**Computed elastic constant C44, elastic constant C13, minimum optical phonon frequency and elastic constant C11 for a set of crystals of space group P4mm**

The following table reports calculated elastic constant C44, elastic constant C13, minimum optical phonon frequency and elastic constant C11 for 11 crystals of space group P4mm, obtained with SevenNet-l3i5 in SevenNet 0.13.0.

```
crystal     C44 (GPa)  C13 (GPa)  min. optical phonon at Γ (cm⁻¹)  C11 (GPa)
MnFeCo3Ni3     125.90        103                              131        183
Fe3NiPtRu       92.52        199                               92        198
Mg2ZnCdO4       58.38        117                               83        256
Zr2V2SiGe       55.54         83                              108        176
Pd3IrSi4        47.21        162                               61        172
CoPd3Si4        43.93        131                               68        133
AlGaCoPd        38.65        167                               67        223
EuPd2AsP        25.21         82                               77        159
LaYCu2Sb4       24.20         50                               37        103
VFeCu2Sb2       22.23         95                               71        117
Mn2Cu2PbAs      16.93         45                               67        111
```

A higher elastic constant C44 is, for most of the crystals, accompanied by a higher minimum optical phonon frequency. For Pd3IrSi4 and VFeCu2Sb2 the trend is reversed: Pd3IrSi4 has the higher elastic constant C44 of the two (47.21 GPa against 22.23 GPa), while its minimum optical phonon frequency is lower (61 cm⁻¹ against 71 cm⁻¹).

CoPd3Si4 and EuPd2AsP provide another counterexample, since CoPd3Si4 combines the higher elastic constant C44 of the two (43.93 GPa vs. 25.21 GPa) with a minimum optical phonon frequency that is lower than that of EuPd2AsP (68 cm⁻¹ vs. 77 cm⁻¹). Among the crystals considered, MnFeCo3Ni3 has the highest minimum optical phonon frequency (131 cm⁻¹), whereas LaYCu2Sb4 has the lowest minimum optical phonon frequency (37 cm⁻¹).